For 9 crystals of space group Cm, the volume per atom, density and density of states near the Fermi level below were calculated with optB88-vdW in CP2K.

```
crystal   volume per atom (Å³)  density (g/cm³)  DOS within 0.2 eV of the Fermi level (states/eV per atom)
AlBPN                    12.99              2.6                                                      0.105
AlBAsN                   14.08              3.7                                                      0.167
WMoSi3Ge                 14.35              8.4                                                      0.120
TaW3Si5                  14.83             10.9                                                      0.374
AlBSbN                   16.14              4.5                                                      0.323
TaWS4                    18.82              7.3                                                      0.400
MoSnS4                   21.47              4.4                                                      0.333
HfWSe4                   23.24              8.1                                                      0.586
LaYC2I2                  26.92              5.2                                                      0.279
```

As a tendency, the volume per atom is larger where the density of states near the Fermi level is higher. Compare TaW3Si5 and LaYC2I2: TaW3Si5 has the higher density of states near the Fermi level (0.374 states/eV per atom, 0.279 states/eV per atom), but the smaller volume per atom (14.83 Å³, 26.92 Å³). The density of states near the Fermi level grows at every step along AlBPN 0.105 states/eV per atom, AlBAsN 0.167 states/eV per atom, AlBSbN 0.323 states/eV per atom, where one element moves down its group. The density of states near the Fermi level ranges from 0.105 states/eV per atom for AlBPN to 0.586 states/eV per atom for HfWSe4. Split the table: 3 crystals contain boron, with a mean density of states near the Fermi level of 0.198 states/eV per atom. The others average 0.349 states/eV per atom.